Crystals that contain gold, calculated product of resistivity and mean free path and volume per atom

Calculations with PBEsol in the unnamed code gave product of resistivity and mean free path and volume per atom for 9 crystals that contain gold, as tabulated below.

```
crystal,structure,resistivity × mean free path (×10⁻¹⁶ Ω m²),volume per atom (Å³)
CsAu2,P6/mmm,29.869,31.910
MgAuSn,half-Heusler,12.095,22.078
AuSn,CsCl type,7.534,21.128
Hf2Au,I4/mmm,19.731,19.833
InCuAu,half-Heusler,8.392,19.577
NaAu,Fd-3m,15.538,19.346
LiAu,NiAs type,15.413,18.055
AlAu2,I4/mcm,14.347,17.594
CuAu3,Cu3Au type,11.042,15.700
```

Volume per atom does not follow product of resistivity and mean free path in any clear way across this table. Of all entries, CsAu2 shows the largest product of resistivity and mean free path and AuSn the smallest: 29.869 ×10⁻¹⁶ Ω m² against 7.534 ×10⁻¹⁶ Ω m².